The following table contains the calculated distance to the site's neighbours, substitution energy and change in volume per atom for 19 point defects in crystals that contain titanium. All values were obtained with SevenNet-0 in SevenNet 0.13.0.

```
crystal,crystal structure,defect,mean distance to neighbours (Å),substitution energy (eV),change in volume (%)
Ti,hcp,"Al-doped, cell of 36 atoms",2.8847,-1.42,-0.6
Zr2TiN3,I4/mmm,"Hf-doped, cell of 30 atoms",2.2261,-0.33,-0.4
SrTiO3,cubic perovskite,"Pb-doped, cell of 35 atoms",2.8176,4.25,0.3
ZrTi3Si4,Pm,"Na-doped, −2.4% biaxial strain in the (100) plane, cell of 32 atoms",2.7457,3.10,0.4
HfTiW2Si4,Pm,"Ge-doped, cell of 32 atoms",2.6828,0.36,0.6
TiSiC2,P3m1,"Nb-doped, cell of 32 atoms",2.0697,0.55,0.7
Ba2TiSnO6,Pmm2,"F-doped, cell of 40 atoms",2.2615,-0.94,0.7
Mg2TiGeO6,R3,"N-doped, cell of 40 atoms",2.0388,4.79,0.8
TiAl,WC type,"Pb-doped, cell of 36 atoms",2.9585,0.98,0.9
TiPN3,Amm2,"C-doped, cell of 30 atoms",1.6989,2.69,0.9
TiNbSi4,Amm2,"Hf-doped, cell of 30 atoms",2.7703,0.11,1.3
TiO2,P4_2/mnm,"F-doped, cell of 24 atoms",2.1749,-0.76,1.5
TiRuO4,Cmmm,"Ta-doped, cell of 24 atoms",1.9997,-0.23,1.5
TiTaAl6,P4/mmm,"Sn-doped, cell of 32 atoms",2.9215,1.10,1.8
Hf2TiSnO8,P2,"As-doped, cell of 48 atoms",2.5781,6.43,2.2
TiCo2,cubic Laves,"Pt-doped, cell of 24 atoms",2.4542,-0.59,2.8
TiN,rock salt,"Gd-doped, cell of 32 atoms",2.2770,1.87,3.2
HfTiN2,P4/mmm,"Se-doped, cell of 32 atoms",2.4303,3.77,4.4
BaSrTi2O6,P4mm,"P-doped, cell of 40 atoms",2.2136,6.59,4.5
```

The distance to the site's neighbours and the change in volume per atom did not show any consistent trend with respect to each other in this set. With 2.9585 Å, Pb-doped TiAl showed the largest distance to the site's neighbours of all entries. At the other end, the distance to the site's neighbours of C-doped TiPN3 was 1.6989 Å. The mean distance to the site's neighbours was 2.1581 Å among the 4 crystals that contain nitrogen and 2.5048 Å among those that did not. The crystals Al-doped Ti and Sn-doped TiTaAl6 had nearly the same distance to the site's neighbours (2.8847 Å and 2.9215 Å) but clearly different values of change in volume per atom (−0.6 % and 1.8 %).